For 6 crystals that contain lanthanum, the minimum optical phonon frequency, density and band gap below were calculated with r2SCAN in the unnamed code.

```
crystal    structure  min. optical phonon at Γ (cm⁻¹)  density (g/cm³)  band gap (eV)
LaWO4           Cmmm                              -83              7.4          0.000
La2O3          P-3m1                              102              6.6          4.226
Ba2LaRuO6        R-3                               37              6.5          1.007
La3NbO7         Cmcm                              -51              6.3          3.346
La2Se3         P-3m1                               66              5.6          2.159
La2S3          P-3m1                               77              4.6          2.629
```

La2O3 has the highest minimum optical phonon frequency in the table, 102 cm⁻¹. LaWO4 has the lowest minimum optical phonon frequency, -83 cm⁻¹. Where the band gap is larger, the minimum optical phonon frequency tends to be higher as well. Compare La3NbO7 and La2Se3: La3NbO7 has the larger band gap (3.346 eV, 2.159 eV), but the lower minimum optical phonon frequency (-51 cm⁻¹, 66 cm⁻¹). Across La2O3 102 cm⁻¹, La2S3 77 cm⁻¹, La2Se3 66 cm⁻¹, where one element moves down its group, the minimum optical phonon frequency drops step by step.

Read each negative value in the table as an imaginary frequency. If one appears, the structure is not stable as given.